Calculated band gap and electron affinity for films that contain silicon

Here you will find 12 films that contain silicon, each with its band gap and electron affinity as calculated in GPAW at the HSE06@PBE level. Each crystal structure had first been relaxed with PBE, and these calculations build on that.

```
crystal         crystal structure              film  band gap (eV)  electron affinity (eV)
SiO2(100)                P4_12_12             7.6 Å            7.5                   1.892
Si2CN4(100)                  Aea2            11.1 Å            5.1                   2.325
SiC(10-10)                 P6_3mc   8.0 Å, H-capped            3.8                   1.862
MgSiN2(11-20)                P3m1             7.8 Å            3.0                   2.767
BaSiN2(001)                  Cmce            11.5 Å            3.0                   1.014
ZnSiN2(11-20)                 R3m             7.7 Å            2.5                   3.991
Ga2SiGeO7(010)                 Cm             4.1 Å            2.1                   5.365
SiGe2(100)                   C2/m   6.0 Å, H-capped            2.1                   2.841
Si5Ge(11-20)                 P3m1   7.8 Å, H-capped            1.9                   3.236
ZnSiP2(110)                 I-42d            13.4 Å            1.6                   4.456
SiGe3(11-20)                  R3m  10.0 Å, H-capped            1.5                   3.296
Si3Pb2C5(100)                  C2             3.7 Å            1.0                   3.448
```

Ga2SiGeO7(010) has the largest electron affinity in the table, at 5.365 eV, and BaSiN2(001) the smallest, at 1.014 eV. Crystals with a larger electron affinity mostly have a smaller band gap. Ga2SiGeO7(010) and SiGe3(11-20) go against this: Ga2SiGeO7(010) has an electron affinity of 5.365 eV and SiGe3(11-20) one of 3.296 eV, but the band gap is 2.1 eV for Ga2SiGeO7(010) and 1.5 eV for SiGe3(11-20), so that of Ga2SiGeO7(010) is larger. Although the electron affinity is almost the same for SiO2(100) and SiC(10-10), at 1.892 eV and 1.862 eV, the band gap differs clearly: 7.5 eV against 3.8 eV.